Lattice parameter a and minimum direct gap of crystals of space group P-4m2

Here are 16 crystals of space group P-4m2. We calculated their lattice parameter a and minimum direct gap with PBEsol+D3(BJ), using GPAW 26.7.0. The mean atomic mass isn't a calculated result. It follows straight from the formula.

| crystal | a (Å) | mean atomic mass (u) | minimum direct gap (eV) |
|---|---|---|---|
| RbCaInP2 | 4.55 | 60.5 | 1.1 |
| InAlSb2 | 4.43 | 96.3 | 0.8 |
| Cd2TeSe | 4.39 | 107.8 | 0.5 |
| ZnCdTe2 | 4.36 | 108.2 | 1.0 |
| GaAlSb2 | 4.30 | 85.1 | 0.7 |
| Cd2SeS | 4.16 | 84.0 | 0.7 |
| CdHgS2 | 4.11 | 94.3 | 0.3 |
| Mg2SeS | 4.06 | 39.9 | 2.8 |
| AlInP2 | 3.97 | 50.9 | 1.7 |
| GaInP2 | 3.97 | 61.6 | 1.0 |
| Ga2AsP | 3.92 | 61.3 | 1.2 |
| Zn2SeS | 3.85 | 60.4 | 1.7 |
| GaAlP2 | 3.85 | 39.7 | 1.5 |
| KLiSnN2 | 3.67 | 38.6 | 0.8 |
| GePbC2 | 3.43 | 76.0 | 0.6 |
| GeSnC2 | 3.37 | 53.8 | 1.5 |

The minimum direct gap runs from 0.3 eV for CdHgS2 up to 2.8 eV for Mg2SeS. The mean atomic mass and the minimum direct gap mostly pull in opposite directions. The crystals with the higher mean atomic mass tend to have the smaller minimum direct gap. Here's an exception. The mean atomic mass of ZnCdTe2, 108.2 u, is higher than the 76.0 u of GePbC2. Even so, the minimum direct gap of ZnCdTe2 is larger: 1.0 eV, where GePbC2 has 0.6 eV.